**Computed values for crystals of space group R32: effective electron mass and band gap**

The table below gives the effective electron mass and band gap of 7 crystals of space group R32, calculated with r2SCAN in VASP. Before these calculations, the crystal structures were relaxed with PBE. The mean atomic mass requires no calculation, being determined by the formula.

| crystal | electron mass (mₑ) | band gap (eV) | mean atomic mass (u) |
|---|---|---|---|
| AlGaSe3 | 0.049 | 0.345 | 67 |
| ScInO3 | 0.365 | 3.373 | 42 |
| MgSiO3 | 0.383 | 5.655 | 20 |
| LuSc2BiO6 | 0.566 | 2.069 | 57 |
| BaZrAl2O6 | 1.039 | 3.508 | 38 |
| SrSc2TiO6 | 1.221 | 2.495 | 32 |
| LaYAl2O6 | 1.270 | 5.107 | 38 |

Of the crystals listed, MgSiO3 has the largest band gap (5.655 eV) and AlGaSe3 the smallest band gap (0.345 eV). On the whole, a higher mean atomic mass goes with a smaller band gap. Compare BaZrAl2O6 with SrSc2TiO6: the mean atomic mass is 38 u for BaZrAl2O6 and 32 u for SrSc2TiO6, so higher for BaZrAl2O6, whereas the band gap of BaZrAl2O6, 3.508 eV, is larger than that of SrSc2TiO6, 2.495 eV.